## Calculated values of volume per atom and density for a set of crystals of three elements

For this table we calculated the volume per atom and density of 13 crystals of three elements, using r2SCAN+D3(BJ)-ATM+SOC as implemented in the unnamed code. The mean atomic mass column needs no calculation of its own, since the formula fixes it.

| crystal | structure | volume per atom (Å³) | density (g/cm³) | mean atomic mass (u) |
|---|---|---|---|---|
| HgCdTe2 | R3m | 34.689 | 6.80 | 142.1 |
| Sr2HgSn | I4/mmm | 31.799 | 6.46 | 123.6 |
| ReTeS | P6_3mc | 20.959 | 9.13 | 115.3 |
| ZrHfMo4 | F-43m | 17.950 | 10.08 | 108.9 |
| Ca2HgSn | I4/mmm | 27.173 | 6.10 | 99.9 |
| Sb2Se2S | R-3m | 26.286 | 5.48 | 86.7 |
| Al2GaSb3 | P3m1 | 28.900 | 4.68 | 81.5 |
| PtSO | P4/nmm | 12.645 | 10.64 | 81.0 |
| W3MoS8 | P-6m2 | 18.178 | 6.88 | 75.3 |
| MoSeS | P-6m2 | 19.395 | 5.91 | 69.0 |
| InIrO4 | I4_1md | 11.697 | 8.78 | 61.8 |
| KCuO | I4/mmm | 19.182 | 3.42 | 39.5 |
| ScB5N6 | P3m1 | 10.589 | 2.39 | 15.3 |

If you sort by volume per atom, HgCdTe2 comes out on top with 34.689 Å³, while ScB5N6 sits at the bottom with 10.589 Å³. On the whole, volume per atom and mean atomic mass rise together here: a larger volume per atom usually comes with a higher mean atomic mass. An example that goes the other way: the volume per atom of Al2GaSb3 (28.900 Å³) is larger than that of ReTeS (20.959 Å³), and still Al2GaSb3 has a lower mean atomic mass, 81.5 u compared with 115.3 u. If you split the table, the 3 crystals that contain mercury come to a mean volume per atom of 31.220 Å³, compared with 18.578 Å³ for the rest.